Outward shift of the neighbours and maximum shift of a host atom in a set of point defects in crystals that contain selenium

All of the numbers in the following table come from calculations with Stillinger-Weber, run in LAMMPS. They give the outward shift of the neighbours and maximum shift of a host atom of 15 point defects in crystals that contain selenium.

```
crystal        crystal structure                                              defect  mean outward shift of neighbours (Å)  max. shift of a host atom (Å)
Cd4Te3Se                   P-43m                        Cd vacancy, cell of 31 atoms                                -0.342                           0.52
Zn3Cd3Te5Se                 P3m1          Te vacancy (site 4 of 5), cell of 35 atoms                                -0.122                           0.15
Cd4Te2SeS                   Pmm2                 Se-on-Te antisite, cell of 32 atoms                                -0.120                           0.12
Hg2SeS                      P3m1                  S-on-Se antisite, cell of 36 atoms                                -0.071                           0.08
WSeS                           –           S-on-Se antisite, sheet, cell of 36 atoms                                -0.016                           0.03
ZnCd3Se3S                    R3m                        Se vacancy, cell of 31 atoms                                -0.012                           0.09
CdHg3Te3Se                  Pmm2                 Hg-on-Cd antisite, cell of 32 atoms                                -0.005                           0.01
Cd2HgTe2Se                  P3m1                 Cd-on-Hg antisite, cell of 24 atoms                                 0.005                           0.01
Zn2Cd2TeSe2S                P3m1                 Cd-on-Te antisite, cell of 32 atoms                                 0.012                           0.04
Cd2SeS                      P3m1                  Se-on-S antisite, cell of 36 atoms                                 0.058                           0.06
Zn3Se2S                     P3m1                  Se-on-S antisite, cell of 24 atoms                                 0.066                           0.08
Cd3Hg3Te3Se2S                 Cm   Te-on-Hg antisite (site 2 of 2), cell of 36 atoms                                 0.109                           0.18
ZnHgTeSe                     R3m                 Te-on-Se antisite, cell of 28 atoms                                 0.122                           0.14
Zn5CdSe2S4                  P3m1    Cd-on-S antisite (site 4 of 4), cell of 36 atoms                                 0.200                           0.23
Cd3Hg2Se2S3                  R3m  Hg-on-Se antisite (next to 4 Hg), cell of 40 atoms                                 0.315                           0.48
```

For these crystals, the outward shift of the neighbours varies without any clear link to the maximum shift of a host atom.